**Results for films with (010) faces: minimum direct gap and electron affinity**

The table lists the minimum direct gap and electron affinity of 14 films with (010) faces, calculated with PBE in VASP 6.6.1.

| crystal | crystal structure | film | minimum direct gap (eV) | electron affinity (eV) |
|---|---|---|---|---|
| Si3GeO8(010) | Immm | 9.1 Å | 2.848 | 4.902 |
| Cd3TeSeS(010) | Imm2 | 6.6 Å | 1.221 | 4.145 |
| YSc2In2N5(010) | Imm2 | 9.4 Å | 1.334 | 2.571 |
| MgSiP2(010) | Pna2_1 | 4.0 Å | 1.698 | 4.226 |
| SiCO4(010) | Cc | 11.7 Å | 3.063 | 5.320 |
| AlIn4As5(010) | Cm | 8.6 Å | 0.958 | 4.040 |
| Ga2In3As5(010) | Cm | 8.5 Å | 0.892 | 4.032 |
| La2YSc3In3N9(010) | – | 7 Å, La at the surface | 1.452 | 2.132 |
| GaInAsP(010) | Pmc2_1 | 7.2 Å | 1.181 | 3.788 |
| ZrTiO4(010) | Pc | 15.0 Å | 2.834 | 4.356 |
| Sc2TaNbO8(010) | Cmmm | 10.4 Å | 1.970 | 5.066 |
| Na2S(010) | Pnma | 6.5 Å | 1.796 | 2.328 |
| AlGaIn3Sb3N2(010) | Cm | 6.0 Å | 0.237 | 4.360 |
| CaF2(010) | Pmc2_1 | 12.5 Å | 5.731 | 2.203 |

The minimum direct gap and the electron affinity show no evident connection here. At the two ends of the range in electron affinity stand SiCO4(010), with 5.320 eV, and La2YSc3In3N9(010), with 2.132 eV. Dividing the table by whether the crystals contain oxygen gives 4 crystals with a mean electron affinity of 4.911 eV and a remainder with a mean of 3.382 eV.